In this exercise we look at 8 crystals of space group I4/mmm that contain silicon. Their mean nearest-neighbour distance and elastic constant C13 were calculated with PBE, using CP2K, and are listed in the table.

| crystal | mean nearest-neighbour distance (Å) | C13 (GPa) |
|---|---|---|
| CoIr2Si6 | 2.40 | 164.8 |
| CoPt2Si6 | 2.42 | 140.7 |
| CoPd2Si6 | 2.42 | 121.2 |
| YPd2Si2 | 2.55 | 113.9 |
| YNi2Si2 | 2.46 | 102.3 |
| TaSi2 | 2.69 | 101.4 |
| SrIn2Si2 | 2.80 | 34.6 |
| SrLi2Si2 | 2.67 | 19.4 |

Looking at the mean nearest-neighbour distance column, the largest value belongs to SrIn2Si2 (2.80 Å) and the smallest to CoIr2Si6 (2.40 Å). A larger mean nearest-neighbour distance mostly goes with a lower elastic constant C13 in this table. Against this tendency, YPd2Si2 has a larger mean nearest-neighbour distance than YNi2Si2 (2.55 Å against 2.46 Å) and still a higher elastic constant C13 (113.9 GPa against 102.3 GPa).